**Sheets that contain selenium: minimum direct gap and ionisation energy**

This table covers 9 sheets that contain selenium and gives minimum direct gap and ionisation energy for each. The values come from rev-vdW-DF2 calculations run in VASP. The geometries come from an earlier relaxation with PBE+D3(BJ).

```
crystal            form  minimum direct gap (eV)  ionisation energy (eV)
GeAsSe         2 layers                     1.67                     5.7
ZrHf3Se7S      2 layers                     0.40                     5.7
ZrHf2Se6   single layer                     0.54                     5.7
HfSe2          3 layers                     1.35                     5.6
GaSe           3 layers                     1.21                     5.5
ReSeS          2 layers                     1.31                     5.4
MoSe2          2 layers                     1.52                     5.3
Bi2Te2Se       3 layers                     0.36                     5.2
WMoSe4         3 layers                     1.21                     5.1
```

Minimum direct gap and ionisation energy show no clear relation in this table. The 3 crystals that contain hafnium have a mean minimum direct gap of 0.76 eV. The others average 1.21 eV.